The table below lists the ionisation energy, electron affinity and minimum direct gap of 9 films with (001) faces, calculated with HSE06@PBE in GPAW. The crystal structures were relaxed beforehand with PBE.

| crystal | crystal structure | film | ionisation energy (eV) | electron affinity (eV) | minimum direct gap (eV) |
|---|---|---|---|---|---|
| PbS(001) | rock salt | 9.0 Å | 4.9 | 3.40 | 1.46 |
| Ba2SnO4(001) | I4/mmm | 20.2 Å | 5.0 | 1.18 | 3.85 |
| NaBiSe2(001) | Fd-3m | 9.1 Å | 5.2 | 3.37 | 2.16 |
| Si(001) | C2/m | 11.1 Å, H-capped | 5.4 | 3.58 | 2.04 |
| CaMgH4(001) | P2_1/m | 12.0 Å | 5.5 | 1.62 | 4.54 |
| HfO2(001) | rutile | 4.8 Å | 6.0 | 1.94 | 4.11 |
| PbF2(001) | Pnma | 11.7 Å | 7.6 | 1.96 | 5.88 |
| MgC2(001) | I4/mmm | 8.4 Å | 7.7 | 3.72 | 4.12 |
| SrMoO4(001) | I4_1/a | 6.1 Å | 8.3 | 2.66 | 5.66 |

PbF2(001) tops the table for minimum direct gap with 5.88 eV, while PbS(001) comes last with 1.46 eV. The ionisation energy and the minimum direct gap broadly move together: crystals with a higher ionisation energy mostly show a larger minimum direct gap.

For Si(001) and Ba2SnO4(001) the pattern is reversed: Si(001) has the higher ionisation energy (5.4 eV vs 5.0 eV) but the smaller minimum direct gap (2.04 eV vs 3.85 eV). A near-identical ionisation energy, 5.4 eV for Si(001) and 5.5 eV for CaMgH4(001), does not bring a similar minimum direct gap. The values are 2.04 eV and 4.54 eV.